Listed here are 6 crystals of space group R-3c that contain nitrogen together with their lattice parameters a, which were obtained from r2SCAN calculations in VASP 6.6.1. Unlike the other columns, the mean atomic mass comes from the formula alone, not from the calculations.

```json
[
  {"crystal": "Zr3N2", "mean atomic mass (u)": 60.3, "a (Å)": 5.6487},
  {"crystal": "Hf3N2", "mean atomic mass (u)": 112.7, "a (Å)": 5.5557},
  {"crystal": "Ti3N2", "mean atomic mass (u)": 34.3, "a (Å)": 5.1800},
  {"crystal": "AgNO3", "mean atomic mass (u)": 34.0, "a (Å)": 5.1547},
  {"crystal": "NaNO3", "mean atomic mass (u)": 17.0, "a (Å)": 5.0662},
  {"crystal": "LiNO3", "mean atomic mass (u)": 13.8, "a (Å)": 4.6643}
]
```

Crystals with a higher mean atomic mass tend to have a larger lattice parameter a as well. This does not hold for Hf3N2 compared with Zr3N2. With a higher mean atomic mass, 112.7 u versus 60.3 u, Hf3N2 nonetheless has a smaller lattice parameter a, 5.5557 Å versus 5.6487 Å. Splitting the table into the 3 crystals that contain oxygen and the rest gives mean values of lattice parameter a of 4.9617 Å and 5.4615 Å, respectively.